Please find below the distance to the site's neighbours, density of states near the Fermi level and change in volume per atom of 15 point defects in crystals that contain platinum, which I calculated with PBEsol in VASP 6.6.1.

```
crystal   crystal structure                      defect  mean distance to neighbours (Å)  DOS within 0.4 eV of the Fermi level (states/eV per atom)  change in volume (%)
PdPt3Si4               Amm2                    16.7% Co                            2.392                                                       0.15                  -3.0
PdPtGe                   Pm                    11.1% Zn                            2.774                                                       0.19                   0.1
ZnCdPt2              P4/mmm  Sn-doped, cell of 32 atoms                            2.882                                                       0.23                   0.3
Al6Cu2Pt              P-3m1                    16.7% Si                            2.471                                                       0.29                  -2.1
NiPtSi2                P4mm                      25% Au                            2.537                                                       0.33                   1.6
NiPtSiGe             Pmn2_1  Pb-doped, cell of 32 atoms                            2.804                                                       0.36                   3.4
BaPtP                 P2_13                    12.5% Te                            2.671                                                       0.40                   3.4
In2Pt          antifluorite  Pd-doped, cell of 24 atoms                            2.752                                                       0.41                  -0.1
AlPtMo6                Pm-3  Cu-doped, cell of 32 atoms                            2.739                                                       0.66                  -0.7
VPtSi          half-Heusler                    12.5% Al                            2.537                                                       0.78                   0.4
CdPt3            Cu3Au type  Pb-doped, cell of 32 atoms                            2.848                                                       0.80                   0.9
TiPt8                I4/mmm                    4.17% Ni                            2.738                                                       0.86                  -0.9
LiPt7                 Fm-3m  Cu-doped, cell of 32 atoms                            2.712                                                       0.95                  -0.6
AuPt3            Cu3Au type  Cu-doped, cell of 32 atoms                            2.740                                                       1.07                  -1.0
PtIr                   Pmmn  Cu-doped, cell of 32 atoms                            2.718                                                       1.13                  -0.6
```

In this table, the density of states near the Fermi level and the change in volume per atom do not appear to be related in any clear way.